The table below lists lattice parameter c, elastic constant C12 and shear modulus for 7 crystals of the NiAs type, calculated with PET-MAD-S 1.6 in UPET. Unlike the other columns, the mean atomic mass is taken from the formula rather than calculated.

| crystal | c (Å) | C12 (GPa) | shear modulus (GPa) | mean atomic mass (u) |
|---|---|---|---|---|
| ZrN | 5.58 | 112 | 166.0 | 53 |
| NbC | 5.53 | 180 | 148.2 | 52 |
| NbS | 6.68 | 116 | 90.0 | 62 |
| AlCu | 8.07 | 73 | 53.4 | 45 |
| ZnCu | 8.28 | 93 | 51.2 | 64 |
| AlP | 5.73 | 70 | 43.0 | 29 |
| AlAs | 6.00 | 64 | 28.7 | 51 |

NbC has the highest elastic constant C12 here, at 180 GPa, and AlAs the lowest, at 64 GPa. On the whole, the elastic constant C12 rises with the shear modulus: where the shear modulus is higher, the elastic constant C12 is mostly higher too. The tendency does not hold for ZrN and NbC. Although ZrN has the higher shear modulus, 166.0 GPa compared with 148.2 GPa, its elastic constant C12 of 112 GPa is lower than the 180 GPa of NbC. For the 3 entries that contain aluminium, the mean elastic constant C12 is 69 GPa. The remaining entries give 125 GPa.